Using GPAW, I obtained the density, density of states near the Fermi level, formation energy and volume per atom of 9 crystals of space group Cm at the PBE level. These calculated values are listed in the table.

| crystal | density (g/cm³) | DOS within 0.2 eV of the Fermi level (states/eV per atom) | formation energy (eV/atom) | volume per atom (Å³) |
|---|---|---|---|---|
| Mo3Si5Ge | 6.65 | 0.10 | -0.42 | 13.9 |
| W2MoSi4Ge2 | 9.34 | 0.13 | -0.24 | 14.3 |
| Al2CuPt | 9.00 | 0.26 | -0.57 | 14.4 |
| Hf2TaVC2 | 11.71 | 0.65 | -0.54 | 14.5 |
| TaWMoP3 | 10.18 | 0.51 | -0.67 | 15.1 |
| TaW3Mo3 | 14.92 | 0.45 | -0.05 | 16.2 |
| Ni3Sn3Sb | 8.45 | 0.44 | -0.22 | 18.4 |
| GePb4C3 | 9.20 | 0.36 | 0.77 | 21.2 |
| InB2Bi2As | 7.63 | 0.35 | 0.49 | 22.8 |

On the whole, the formation energy rises with the volume per atom: where the volume per atom is larger, the formation energy is mostly higher too. An exception is TaWMoP3: its volume per atom of 15.1 Å³ is larger than that of Mo3Si5Ge (13.9 Å³), but its formation energy is lower, -0.67 eV/atom compared with -0.42 eV/atom. A further exception is found for Hf2TaVC2 and W2MoSi4Ge2: Hf2TaVC2 has the larger volume per atom (14.5 Å³ against 14.3 Å³), yet its formation energy of -0.54 eV/atom is lower than the -0.24 eV/atom of W2MoSi4Ge2. The volume per atom ranges from 13.9 Å³ for Mo3Si5Ge to 22.8 Å³ for InB2Bi2As. Of the crystals in the table, 4 contain molybdenum. Their volume per atom averages 14.9 Å³, against 18.3 Å³ for all others.